### Computed work function, mean nearest-neighbour distance and surface energy across films with (001) faces

Collected below are 13 films with (001) faces and their work function, mean nearest-neighbour distance and surface energy, each value the result of a PBEsol calculation in Quantum ESPRESSO 7.5.

\begin{tabular}{lrrrrr}
\hline
crystal & crystal structure & film & work function (eV) & mean nearest-neighbour distance (Å) & surface energy (J/m²) \\
\hline
W2Mo5(001) & C2/m & 10.3 Å & 4.040 & 2.609 & 3.71 \\
WMo2(001) & Fmmm & 20.0 Å & 4.670 & 2.684 & 3.15 \\
FeCo2(001) & I4/mmm & 10.6 Å & 4.709 & 2.449 & 3.10 \\
Co(001) & fcc & 5.2 Å & 4.879 & 2.427 & 3.02 \\
WSi2(001) & I4/mmm & 7.8 Å & 4.566 & 2.548 & 2.75 \\
HfPdSi(001) & Pnma & 7.5 Å & 3.988 & 2.550 & 2.59 \\
Pd(001) & fcc & 21.3 Å & 5.227 & 2.735 & 1.93 \\
BaPtSi(001) & P2\_13 & 9.9 Å & 3.073 & 2.585 & 1.12 \\
Y(001) & fcc & 5.0 Å & 2.830 & 3.364 & 1.02 \\
PdAs2(001) & Pa-3 & 12.0 Å & 4.974 & 2.440 & 0.95 \\
In4Au(001) & Ccce & 12.8 Å & 3.969 & 2.791 & 0.73 \\
Ba2PdO3(001) & Immm & 6.6 Å & 2.332 & 2.270 & 0.48 \\
Ba2CuO3(001) & Immm & 12.9 Å & 1.551 & 2.181 & 0.43 \\
\hline
\end{tabular}

Looking at mean nearest-neighbour distance alone, Y(001) leads with 3.364 Å, and Ba2CuO3(001) trails with 2.181 Å. In this table, surface energy and mean nearest-neighbour distance show no clear relation to each other.